# Calculated Poisson's ratio, elastic constant C12 and elastic constant C44 for crystals of space group P3m1 that contain nitrogen

UPET 0.3.1 was used to calculate the Poisson's ratio, elastic constant C12 and elastic constant C44 of 10 crystals of space group P3m1 that contain nitrogen with PET-OMat-S, and the results were entered in the table. Mean atomic masses were taken from the composition given by each formula and were not part of the calculated results.

| crystal | Poisson's ratio | mean atomic mass (u) | C12 (GPa) | C44 (GPa) |
|---|---|---|---|---|
| VPbAsN | 0.44 | 86.77 | 109 | 1.3 |
| Ta2NbCN2 | 0.24 | 82.47 | 162 | 167.6 |
| TaRuCN | 0.41 | 77.01 | 181 | 24.9 |
| HfMoN2 | 0.27 | 75.61 | 123 | 172.5 |
| ZrCrMo4N6 | 0.25 | 50.92 | 157 | 229.5 |
| Cu2NCl | 0.34 | 44.14 | 73 | 12.4 |
| ZnGeN2 | 0.26 | 41.51 | 99 | 67.7 |
| Al3SbPN | 0.34 | 41.28 | 50 | 29.6 |
| ZrTi2CN2 | 0.24 | 37.83 | 142 | 166.6 |
| AlInB4N6 | 0.21 | 22.42 | 120 | 175.0 |

The crystals with the higher Poisson's ratio generally had the lower elastic constant C44. Not every crystal followed this tendency. HfMoN2, with a Poisson's ratio of 0.27, had a higher Poisson's ratio than ZrTi2CN2 (0.24), yet its elastic constant C44 of 172.5 GPa was higher than the 166.6 GPa of ZrTi2CN2. The highest elastic constant C44 was calculated for ZrCrMo4N6, at 229.5 GPa, and the lowest elastic constant C44 for VPbAsN, at 1.3 GPa.

Calculations of this kind did not show whether all of these crystals can be made, and some of them exist only on paper.